The table below lists the density and Debye temperature of 9 crystals that contain palladium, as calculated with PET-OMat-S in UPET.

| crystal | structure | density (g/cm³) | elastic Debye temperature (K) |
|---|---|---|---|
| Co3NiPd2O6 | C2/m | 7.2 | 480.43 |
| V2NiPdSi2 | R3m | 5.9 | 243.78 |
| Sr2PdWO6 | Fm-3m | 6.8 | 382.06 |
| Fe2Ni4PdPt | Pmm2 | 10.9 | 399.43 |
| CuAuPd4Sn2 | Pmmm | 11.5 | 232.69 |
| InCuAgPd | P3m1 | 9.4 | 206.97 |
| Pd2SiGe | P4mm | 8.5 | 292.45 |
| CuAgPd2 | C2/m | 10.6 | 283.08 |
| Zr2Ni4PdIrSi8 | Pm | 6.8 | 390.03 |

The density ranges from 5.9 g/cm³ for V2NiPdSi2 to 11.5 g/cm³ for CuAuPd4Sn2. The Debye temperature and the density appear to vary independently of each other in this set. If the crystals that contain copper are taken separately, 3 in number, their mean density is found to be 10.5 g/cm³, compared with 7.7 g/cm³ for the remainder.